Calculated values of the elastic constant C12, elastic constant C11, elastic constant C13 and Young's modulus are reported for 12 crystals of two elements. All calculations were performed with UPET at the PET-OMAD-S level.

| crystal | structure | C12 (GPa) | C11 (GPa) | C13 (GPa) | Young's modulus (GPa) |
|---|---|---|---|---|---|
| SiGe3 | P-4m2 | 27 | 135 | 49.32 | 106.50 |
| Si7Ge3 | R3m | 51 | 150 | 41.71 | 117.51 |
| SiO2 | rutile | 191 | 401 | 179.90 | 491.68 |
| Al4Ag3 | I4/mmm | 62 | 144 | 76.53 | 89.61 |
| CuI | wurtzite | 39 | 69 | 34.18 | 42.39 |
| LiBr | wurtzite | 17 | 27 | 17.00 | 14.82 |
| VRh8 | I4/mmm | 112 | 512 | 193.92 | 412.83 |
| BePd2 | I4/mmm | 102 | 322 | 135.39 | 188.94 |
| Al2Mo | CdI2 type | 119 | 263 | 62.91 | 200.49 |
| NbRe2 | CdI2 type | 238 | 430 | 218.80 | 244.26 |
| Ge7Pb5 | P3 | 33 | 63 | 28.25 | 44.53 |
| Ta5P6 | P6_3/mcm | 66 | 189 | 74.00 | 174.85 |

In most cases, the Young's modulus is higher where the elastic constant C11 is higher. This tendency is not followed by Al4Ag3 and SiGe3. Although the elastic constant C11 of Al4Ag3 is higher (144 GPa against 135 GPa), its Young's modulus of 89.61 GPa is lower than the 106.50 GPa of SiGe3. The upper end of the Young's modulus range is occupied by SiO2 (491.68 GPa) and the lower end by LiBr (14.82 GPa).